This table collects 9 crystals of four elements together with their minimum optical phonon frequency, maximum zone-centre phonon frequency without LO shift and band gap. The values come from calculations with LDA, run in VASP 6.6.1.

```json
[
  {"crystal": "TaMnAlIr (F-43m)", "min. optical phonon at Γ (cm⁻¹)": 172.47, "max. phonon at Γ, no LO shift (cm⁻¹)": 318.54, "band gap (eV)": 0.0},
  {"crystal": "Ba2TaAlO6 (P4/mmm)", "min. optical phonon at Γ (cm⁻¹)": 111.67, "max. phonon at Γ, no LO shift (cm⁻¹)": 717.02, "band gap (eV)": 0.8},
  {"crystal": "La2AlGaO6 (P4/mmm)", "min. optical phonon at Γ (cm⁻¹)": 84.47, "max. phonon at Γ, no LO shift (cm⁻¹)": 722.48, "band gap (eV)": 3.4},
  {"crystal": "CsBa2PCl2 (P-6m2)", "min. optical phonon at Γ (cm⁻¹)": 37.52, "max. phonon at Γ, no LO shift (cm⁻¹)": 250.02, "band gap (eV)": 1.0},
  {"crystal": "CdHgTeSe (Pmm2)", "min. optical phonon at Γ (cm⁻¹)": 25.40, "max. phonon at Γ, no LO shift (cm⁻¹)": 179.66, "band gap (eV)": 0.0},
  {"crystal": "Mg2CdHg2Te5 (I-4m2)", "min. optical phonon at Γ (cm⁻¹)": 21.92, "max. phonon at Γ, no LO shift (cm⁻¹)": 277.99, "band gap (eV)": 0.5},
  {"crystal": "CaTi2PbO6 (I-42m)", "min. optical phonon at Γ (cm⁻¹)": -87.87, "max. phonon at Γ, no LO shift (cm⁻¹)": 817.40, "band gap (eV)": 1.8},
  {"crystal": "La2GaInO6 (P4/mmm)", "min. optical phonon at Γ (cm⁻¹)": -180.44, "max. phonon at Γ, no LO shift (cm⁻¹)": 842.89, "band gap (eV)": 1.7},
  {"crystal": "SrHf2PbO6 (Fm-3m)", "min. optical phonon at Γ (cm⁻¹)": -182.08, "max. phonon at Γ, no LO shift (cm⁻¹)": 890.58, "band gap (eV)": 3.1}
]
```

As a general tendency, the band gap is larger where the maximum zone-centre phonon frequency without LO shift is higher. The trend is not followed by TaMnAlIr and CsBa2PCl2. The maximum zone-centre phonon frequency without LO shift of TaMnAlIr is higher (318.54 cm⁻¹, against 250.02 cm⁻¹ for CsBa2PCl2), while the band gap of TaMnAlIr, at 0.0 eV, is smaller than the 1.0 eV of CsBa2PCl2. Likewise, La2GaInO6 has a higher maximum zone-centre phonon frequency without LO shift than La2AlGaO6 (842.89 cm⁻¹ and 722.48 cm⁻¹), and still its band gap (1.7 eV) is smaller than that of La2AlGaO6 (3.4 eV). On average, the band gap is 2.2 eV for the 5 crystals that contain oxygen and 0.4 eV for the remaining ones. The maximum zone-centre phonon frequency without LO shift is almost equal for Ba2TaAlO6 (717.02 cm⁻¹) and La2AlGaO6 (722.48 cm⁻¹). Their band gap, however, differs clearly, with 0.8 eV for Ba2TaAlO6 and 3.4 eV for La2AlGaO6.

Phonon tables like this one list imaginary frequencies as negative values. Whenever one appears, the structure is not stable in this form.